# Computed mean nearest-neighbour distance and density of crystals that contain chromium

This page collects 18 crystals that contain chromium together with their mean nearest-neighbour distance and density, which we calculated with PBE using Quantum ESPRESSO 7.5. While the other values are calculated, the mean atomic mass is read off from the composition given by the formula.

| crystal | mean nearest-neighbour distance (Å) | density (g/cm³) | mean atomic mass (u) |
|---|---|---|---|
| CrMoO6 (P4mm) | 1.7151 | 3.4 | 30.49 |
| CrSi2 (fluorite) | 2.4600 | 3.9 | 36.06 |
| Cr3FeCoMoB4 (Pm) | 2.0329 | 7.4 | 41.00 |
| Cr2MoN3 (P-62m) | 2.0715 | 7.6 | 40.33 |
| Cr6PdIr (P-6m2) | 2.5038 | 10.0 | 76.33 |
| Rb2KCrF6 (Fm-3m) | 2.2455 | 3.5 | 37.60 |
| Cr3Se4 (C2/m) | 2.5477 | 5.6 | 67.41 |
| Cr2AgBiO8 (I-4) | 1.8083 | 5.9 | 45.74 |
| Cr3Si (Pm-3n) | 2.3223 | 6.7 | 46.02 |
| Cr2Mo (cubic Laves) | 2.5478 | 8.4 | 66.65 |
| CrH2 (fluorite) | 1.7780 | 5.2 | 18.00 |
| Cs2CrAgCl6 (P-3m1) | 2.6759 | 3.4 | 63.84 |
| Cr2AlB2 (Cmmm) | 2.0243 | 5.4 | 30.52 |
| Hf2CrN3 (P-3m1) | 2.1874 | 11.6 | 75.17 |
| Cr3CuC (Pm-3m) | 2.0660 | 6.9 | 46.31 |
| Cr5Te8 (P-3m1) | 2.7365 | 6.4 | 98.52 |
| MnCr2O4 (spinel) | 2.0103 | 4.9 | 31.85 |
| TiCrC2 (R-3m) | 2.0788 | 5.6 | 30.97 |

Looking at the mean nearest-neighbour distance, the values span from 1.7151 Å for CrMoO6 to 2.7365 Å for Cr5Te8. On the whole, the mean nearest-neighbour distance follows the mean atomic mass: where the mean atomic mass is higher, the mean nearest-neighbour distance tends to be larger too. The tendency does not hold for Cr2AgBiO8 and TiCrC2. Although the mean atomic mass of Cr2AgBiO8 is higher (45.74 u against 30.97 u), its mean nearest-neighbour distance is smaller than that of TiCrC2 (1.8083 Å against 2.0788 Å). Likewise, Cr3CuC has a higher mean atomic mass than CrSi2, with 46.31 u against 36.06 u, and still its mean nearest-neighbour distance of 2.0660 Å is smaller than the 2.4600 Å found for CrSi2. Cr2AgBiO8 and Cr3Si have nearly the same mean atomic mass, 45.74 u and 46.02 u, yet their mean nearest-neighbour distance differs clearly, at 1.8083 Å and 2.3223 Å.